**The lattice parameter a, density and formation energy of crystals of space group P6_322**

Calculations with PBEsol in GPAW 26.7.0 gave the lattice parameter a, density and formation energy of 10 crystals of space group P6_322, which are collected in the table below.

| crystal | a (Å) | density (g/cm³) | formation energy (eV/atom) |
|---|---|---|---|
| Cu5W | 4.46 | 11.30 | 0.34 |
| ReO3 | 4.84 | 8.62 | -1.63 |
| Ni3N | 4.55 | 8.29 | -0.03 |
| Zr3CN2 | 5.52 | 7.20 | -1.53 |
| Zr3C2N | 5.61 | 6.98 | -1.14 |
| Al5W | 4.88 | 5.81 | -0.16 |
| NbAl5 | 4.98 | 3.93 | -0.21 |
| BaFe2S4 | 6.01 | 3.64 | -0.86 |
| SnO2 | 5.66 | 3.50 | -1.31 |
| SiO2 | 5.06 | 2.08 | -2.76 |

Of the crystals in the table, BaFe2S4 had the largest lattice parameter a, at 6.01 Å, and Cu5W the smallest, at 4.46 Å. Crystals with a larger lattice parameter a tended to have a lower density. This tendency did not hold for Zr3CN2 and Al5W. Although Zr3CN2 had the larger lattice parameter a (5.52 Å against 4.88 Å), its density of 7.20 g/cm³ was higher than the 5.81 g/cm³ of Al5W.